# Crystals of space group P3m1 and their calculated volume per atom and minimum direct gap

In this experiment the volume per atom and minimum direct gap of 13 crystals of space group P3m1 were computed with PBE, and GPAW 26.7.0 was used for all runs. The table collects the results.

```
crystal      volume per atom (Å³)  minimum direct gap (eV)
Zn3TeSeS                   24.214                    0.340
Mg2AsCl                    23.588                    1.276
HfTiSi2C4                  12.597                    1.067
ZnHg2Pb3Te6                40.323                    0.326
Zn2Cd3HgSe6                27.711                    0.190
Si3Sn2C5                   12.798                    1.893
GaBSbP                     19.764                    0.777
MgHgSe2                    28.822                    0.335
Ge2Sn4Te5Se                30.518                    0.409
Zn5SnS6                    21.891                    0.945
SrGaSnH                    22.616                    0.425
ZrHfSiO6                   10.140                    2.477
La5LuO9                    16.084                    3.822
```

The volume per atom and the minimum direct gap move mostly in opposite directions: a larger volume per atom usually goes with a smaller minimum direct gap. The volume per atom of Mg2AsCl is larger than that of GaBSbP, 23.588 Å³ compared with 19.764 Å³, and still its minimum direct gap is larger: 1.276 eV for Mg2AsCl, 0.777 eV for GaBSbP. Likewise, the volume per atom of Ge2Sn4Te5Se is larger than that of Zn2Cd3HgSe6, with 30.518 Å³ against 27.711 Å³, while the minimum direct gap of Ge2Sn4Te5Se is larger, at 0.409 eV against 0.190 eV. Splitting the table into the 3 crystals that contain silicon and the rest gives mean volume per atom values of 11.845 Å³ and 25.553 Å³. Of all crystals in the table, ZnHg2Pb3Te6 has the largest volume per atom, at 40.323 Å³, and ZrHfSiO6 the smallest, at 10.140 Å³. Measured volumes are usually slightly smaller than those from PBE, and measured densities correspondingly slightly higher.